Crystals of four elements: minimum direct gap and effective hole mass

The values below are calculated, not measured. They give the minimum direct gap and effective hole mass of 10 crystals of four elements, from PBEsol runs in CP2K. The atomic positions and cells had been relaxed with r2SCAN before these runs. Unlike the other columns, the mean atomic mass follows directly from the formula.

```json
[
  {"crystal": "TiPbBi2O6", "structure": "Pmm2", "minimum direct gap (eV)": 1.580, "mean atomic mass (u)": 76.90, "hole mass (mₑ)": 1.064},
  {"crystal": "Ba3HfSn2O9", "structure": "P4/mmm", "minimum direct gap (eV)": 1.716, "mean atomic mass (u)": 64.79, "hole mass (mₑ)": 1.269},
  {"crystal": "ZrSiSn2O6", "structure": "Amm2", "minimum direct gap (eV)": 1.887, "mean atomic mass (u)": 45.27, "hole mass (mₑ)": 0.437},
  {"crystal": "TaNbAg2O6", "structure": "R3", "minimum direct gap (eV)": 1.976, "mean atomic mass (u)": 58.56, "hole mass (mₑ)": 1.848},
  {"crystal": "Li2SnTeO6", "structure": "R3", "minimum direct gap (eV)": 2.136, "mean atomic mass (u)": 35.62, "hole mass (mₑ)": 2.347},
  {"crystal": "LuTa2AlO8", "structure": "P2", "minimum direct gap (eV)": 3.849, "mean atomic mass (u)": 57.65, "hole mass (mₑ)": 1.690},
  {"crystal": "La3Y3Ta2O14", "structure": "C2", "minimum direct gap (eV)": 3.866, "mean atomic mass (u)": 57.70, "hole mass (mₑ)": 1.955},
  {"crystal": "LuYTa2O8", "structure": "P2", "minimum direct gap (eV)": 4.417, "mean atomic mass (u)": 62.81, "hole mass (mₑ)": 1.943},
  {"crystal": "MgSc2GeO6", "structure": "P2_1/c", "minimum direct gap (eV)": 4.439, "mean atomic mass (u)": 28.28, "hole mass (mₑ)": 1.220},
  {"crystal": "Li2MgC2O6", "structure": "R-3", "minimum direct gap (eV)": 5.224, "mean atomic mass (u)": 14.38, "hole mass (mₑ)": 3.722}
]
```

Crystals with a higher mean atomic mass mostly have a smaller minimum direct gap. There are exceptions. ZrSiSn2O6 and LuYTa2O8 are a counterexample. With 62.81 u against 45.27 u, LuYTa2O8 has the higher mean atomic mass. But its minimum direct gap is larger: 4.417 eV, against 1.887 eV for ZrSiSn2O6. Split the table in two. The 3 crystals that contain tin have a mean minimum direct gap of 1.913 eV. The remaining ones average 3.622 eV.